### Net spin moment per atom outside the frozen 4f shells and formation energy of crystals of space group P6/mmm

The table below lists the net spin moment per atom outside the frozen 4f shells and formation energy of 12 crystals of space group P6/mmm, all calculated with PBE in VASP 6.6.1.

| crystal | net moment per atom, without frozen 4f (μB) | formation energy (eV/atom) |
|---|---|---|
| DyV6P6 | 0.00 | -0.726 |
| TmAl3Ni2 | 0.00 | -0.659 |
| TmAlGa2Ni2 | 0.00 | -0.596 |
| TbGa2Ni3 | 0.00 | -0.548 |
| Sm2TbZn3Ni12 | 0.00 | -0.378 |
| Nd3Ni13B2 | 0.07 | -0.371 |
| DyMn6Si2Ge4 | 0.86 | -0.368 |
| PrMn3As2 | 0.94 | -0.357 |
| SmNi6Sn6 | 0.00 | -0.282 |
| HoFe6Ge2Sn4 | 0.95 | -0.183 |
| Nd2Co7C3 | 0.15 | -0.031 |
| Ca2SmZn9Fe6 | 0.64 | -0.023 |

Of all entries, Ca2SmZn9Fe6 has the highest formation energy at -0.023 eV/atom, and DyV6P6 has the lowest formation energy at -0.726 eV/atom. In most cases, the crystals with a higher formation energy also show a larger net spin moment per atom outside the frozen 4f shells. Exceptions exist. For SmNi6Sn6, the formation energy is -0.282 eV/atom and the net spin moment per atom outside the frozen 4f shells 0.00 μB, for Nd3Ni13B2 they are -0.371 eV/atom and 0.07 μB, so the formation energy of SmNi6Sn6 is higher while its net spin moment per atom outside the frozen 4f shells is smaller. The 3 crystals that contain samarium have a mean formation energy of -0.228 eV/atom. The rest average -0.427 eV/atom.